The values of minimum direct gaps below were calculated, not measured. They cover 11 crystals of space group P3m1 and were obtained with PBE0 in VASP. The geometries used here were relaxed with r2SCAN first. The mean atomic mass column is derived from the formula alone.

```
crystal     mean atomic mass (u)  minimum direct gap (eV)
Hg6TeSeS4                  128.2                    0.773
AlGa2InSb4                  96.0                    1.200
AlGa2SbAs2                  73.0                    1.176
Mg2TeSe                     63.8                    3.284
SiGe2                       57.8                    1.517
HfSiC2                      57.6                    2.789
ScInN2                      46.9                    3.127
AlB2SbP2                    38.7                    1.968
HfSi2GeO8                   36.3                    6.595
ZrSi2GeO8                   29.0                    6.587
TiSi2GeO8                   25.4                    7.042
```

As a tendency, a higher mean atomic mass goes with a smaller minimum direct gap. One exception involves Mg2TeSe and AlB2SbP2. Of the two, Mg2TeSe has the higher mean atomic mass, 63.8 u to 38.7 u. Its minimum direct gap, at 3.284 eV, is larger than the 1.968 eV of AlB2SbP2. The minimum direct gap in TiSi2GeO8 7.042 eV, ZrSi2GeO8 6.587 eV, HfSi2GeO8 6.595 eV is not monotonic. Yet only one element changes, down its group. The minimum direct gap ranges from 0.773 eV for Hg6TeSeS4 to 7.042 eV for TiSi2GeO8. For the 3 crystals that contain oxygen, the mean minimum direct gap is 6.741 eV. For the rest it is 1.979 eV.